### Calculated outward shift of the neighbours and gap between filled and empty levels for point defects in crystals that contain selenium

We calculated outward shift of the neighbours and gap between filled and empty levels for 14 point defects in crystals that contain selenium. The runs used PBE+D3(BJ) in GPAW 26.7.0. Results are in the table.

```
crystal     crystal structure                                                                                       defect  mean outward shift of neighbours (Å)  gap between filled and empty levels (eV)
Ga2SeS                  P-6m2                                   Se-on-Ga antisite (next to 1 Ga and 3 S), cell of 32 atoms                                  0.21                                     0.000
Mo2SeS3                 P-3m1                                          Mo vacancy (next to 3 S and 3 Se), cell of 35 atoms                                 -0.01                                     0.000
Ga2TeSe                 P-6m2                                                          Se-on-Te antisite, cell of 32 atoms                                 -0.06                                     0.187
MoSeS                   P-6m2  Se-on-Mo antisite (next to 6 S), +0.8% biaxial strain in the (0001) plane, cell of 24 atoms                                  0.09                                     0.037
GaSe                      R3m         Ga vacancy (site 2 of 2), −1.5% biaxial strain in the (0001) plane, cell of 27 atoms                                 -0.37                                     0.000
Mo2Se3S                 P-3m1                                                                  S vacancy, cell of 35 atoms                                  0.02                                     0.000
Mo2TeSe2S                P3m1                                                   Se vacancy (site 1 of 2), cell of 23 atoms                                 -0.04                                     0.000
Hf3Se2S4                 P3m1                                             Se-on-S antisite (site 3 of 4), cell of 36 atoms                                  0.03                                     0.404
Ga3InTeSe3                 P1                                                   Se vacancy (site 6 of 6), cell of 31 atoms                                 -0.29                                     0.303
BiSe                    P-3m1                                            Bi-on-Se antisite (site 3 of 3), cell of 36 atoms                                  0.02                                     0.000
WMoSe2S2                 P3m1                                             Se-on-W antisite (next to 6 S), cell of 36 atoms                                  0.12                                     0.000
WMoSe4                  P-6m2                      Mo vacancy, +0.75% biaxial strain in the (0001) plane, cell of 23 atoms                                 -0.06                                     0.000
Bi3Te2Se                 P3m1                                                   Bi vacancy (site 3 of 6), cell of 35 atoms                                 -0.10                                     0.000
W3MoSe6S2                P3m1                                             Mo-on-W antisite (site 3 of 3), cell of 36 atoms                                  0.00                                     0.586
```

No clear link between the gap between filled and empty levels and the outward shift of the neighbours appears in these results.